For 10 films that contain indium, the table gives the work function and surface energy. These are calculated values, obtained with PBEsol in VASP 6.6.1.

```
crystal	crystal structure	film	work function (eV)	surface energy (J/m²)
In2CuAu(10-10)	P-3m1	10.9 Å	4.018	0.81
InAgBi(010)	Imm2	10.6 Å	4.221	0.55
InMo3Se3(0001)	P6_3/m	4.5 Å	4.628	0.97
Al2InSb3(010)	Imm2	6.7 Å	4.871	0.63
Lu2InPd2(100)	P4/mbm	7.5 Å	3.456	1.48
InAg2Au(11-20)	P3m1	4.5 Å	4.515	0.88
KIn3(110)	Fm-3m	8.0 Å	2.959	0.28
InAgAu(110)	half-Heusler	6.8 Å	4.298	0.80
In2BAsP2(100)	I-4m2	5.7 Å	4.829	0.59
ZrInAgTe3(010)	P2_1/m	10.2 Å	4.704	0.45
```

The work function is largest for Al2InSb3(010), with 4.871 eV, and smallest for KIn3(110), with 2.959 eV. The surface energy and the work function do not show any clear connection across these crystals.